The table below lists the electron affinity and band gap of 16 films that contain arsenic, all calculated with r2SCAN in the unnamed code. For the structures, we used geometries relaxed with PBE.

```
crystal	crystal structure	film	electron affinity (eV)	band gap (eV)
AlIn2As2N(100)	Imm2	5.8 Å	4.591	0.308
Ga2AsN(11-20)	R3m	5.4 Å	4.586	0.567
In5AsN4(100)	Imm2	5.5 Å	4.513	0.602
GaIn5As6(010)	Cm	19.5 Å	4.488	0.559
Ga2InSbAs2(11-20)	P3m1	6.4 Å	4.487	0.614
GaIn4As5(100)	Imm2	8.6 Å	4.029	1.141
In2AsP(11-20)	R3m	8.6 Å	4.010	1.304
Al2Ga2SbAs3(11-20)	R3m	8.3 Å	4.000	1.250
In5As2P3(010)	Cm	8.6 Å	3.995	1.343
Ga6Sb3AsP2(10-10)	P31m	12.5 Å	3.990	0.854
Al2Ga3SbAs4(010)	Imm2	8.3 Å	3.972	1.095
GaIn2As2N(100)	Imm2	3.9 Å	3.749	1.795
Al2AsP(11-20)	R3m	4.0 Å	3.657	2.439
Ga5AsP4(11-20)	R3m	3.9 Å	3.648	2.119
In5AsP4(100)	Imm2	4.2 Å	3.510	2.056
Sr4As2O(100)	I4/mmm	9.7 Å	1.901	0.738
```

The electron affinity and the band gap run roughly against each other in this table, in that a larger electron affinity usually comes with a smaller band gap. Comparing In5As2P3(010) and Sr4As2O(100) shows an exception. The electron affinity is larger for In5As2P3(010) (3.995 eV) than for Sr4As2O(100) (1.901 eV). The band gap, however, is larger for In5As2P3(010) (1.343 eV) than for Sr4As2O(100) (0.738 eV). Likewise, In2AsP(11-20) and Ga6Sb3AsP2(10-10) do not follow the trend. The electron affinity of In2AsP(11-20) is larger, at 4.010 eV against 3.990 eV for Ga6Sb3AsP2(10-10), yet the band gap of In2AsP(11-20), 1.304 eV, is larger than that of Ga6Sb3AsP2(10-10), 0.854 eV. The electron affinity is largest for AlIn2As2N(100) and smallest for Sr4As2O(100), at 4.591 eV and 1.901 eV respectively.